Values of substitution energy and change in volume per atom in point defects in crystals that contain tellurium

What follows is a table of substitution energy and change in volume per atom for 17 point defects in crystals that contain tellurium, computed with LDA in CP2K 2026.2.

| crystal | crystal structure | defect | substitution energy (eV) | change in volume (%) |
|---|---|---|---|---|
| Ge6Te5S | P1 | C-doped, cell of 24 atoms | 4.7 | −2.87 |
| PbSb2Te4 | R-3m | P-doped, cell of 28 atoms | 0.9 | −2.41 |
| BiSb5Te6Se3 | Cm | Si-doped, cell of 30 atoms | 0.8 | −1.59 |
| TeS3 | Im-3m | Se-doped, cell of 32 atoms | −0.2 | −1.38 |
| SnTe | rock salt | N-doped, cell of 32 atoms | 1.9 | −1.31 |
| GeTe | R3m | Sb-doped, cell of 32 atoms | 0.6 | −1.03 |
| RbMo3Te3 | P6_3/m | K-doped, cell of 28 atoms | 0.1 | −1.02 |
| Sb2Te2Se | P-1 | As-doped, cell of 30 atoms | 0.9 | −0.89 |
| Cd3TeSe2 | P3m1 | S-doped, cell of 54 atoms | −0.2 | −0.43 |
| ZrMo3Te8 | Pm | P-doped, cell of 24 atoms | 0.4 | −0.33 |
| Ge2As2Te5 | P-3m1 | Bi-doped, cell of 36 atoms | 0.3 | 0.76 |
| MoTeS | Cm | Sc-doped, cell of 27 atoms | −0.6 | 0.99 |
| GeBi2Sb2Te7 | P-3m1 | I-doped, cell of 36 atoms | −0.2 | 1.04 |
| ZnTe | wurtzite | Mg-doped, cell of 36 atoms | −0.7 | 1.07 |
| GaAgTe2 | I-42d | In-doped, cell of 32 atoms | 0.0 | 1.27 |
| CuAgHgGeTe4 | I-4 | Sb-doped, cell of 32 atoms | 0.6 | 1.84 |
| In2PTe | R-3m | Cl-doped, cell of 28 atoms | −1.4 | 2.05 |

On the whole, the change in volume per atom goes down as the substitution energy goes up: where the substitution energy is higher, the change in volume per atom is mostly smaller. The tendency does not hold for Sb-doped CuAgHgGeTe4 and Se-doped TeS3. Although Sb-doped CuAgHgGeTe4 has a higher substitution energy (0.6 eV against −0.2 eV), its change in volume per atom (1.84 %) is larger than that of Se-doped TeS3 (−1.38 %).